For 7 crystals of space group P4/nmm that contain oxygen, the table gives the lattice parameter a, formation energy and band gap. These are calculated values, obtained with vdW-DF-cx in SIESTA 5.4.2. We include the mean atomic mass for reference. It comes from the chemical formula, not from the calculations.

```json
[
  {"crystal": "CuGeO2", "a (Å)": 3.74, "formation energy (eV/atom)": -0.80, "band gap (eV)": 0.0, "mean atomic mass (u)": 42.0},
  {"crystal": "ZnGeO2", "a (Å)": 3.78, "formation energy (eV/atom)": -1.17, "band gap (eV)": 1.3, "mean atomic mass (u)": 42.5},
  {"crystal": "LiLaSO", "a (Å)": 4.01, "formation energy (eV/atom)": -2.68, "band gap (eV)": 3.2, "mean atomic mass (u)": 48.5},
  {"crystal": "GeSnO2", "a (Å)": 3.76, "formation energy (eV/atom)": -1.28, "band gap (eV)": 0.8, "mean atomic mass (u)": 55.8},
  {"crystal": "LiTlSO", "a (Å)": 3.98, "formation energy (eV/atom)": -0.73, "band gap (eV)": 0.0, "mean atomic mass (u)": 64.8},
  {"crystal": "MgPbO2", "a (Å)": 4.03, "formation energy (eV/atom)": -1.79, "band gap (eV)": 1.6, "mean atomic mass (u)": 65.9},
  {"crystal": "LiBiSO", "a (Å)": 3.94, "formation energy (eV/atom)": -1.26, "band gap (eV)": 1.4, "mean atomic mass (u)": 66.0}
]
```

Crystals with a higher formation energy mostly have a smaller band gap. One exception: ZnGeO2 has a higher formation energy than GeSnO2 (−1.17 eV/atom against −1.28 eV/atom), while its band gap is larger (1.3 eV against 0.8 eV).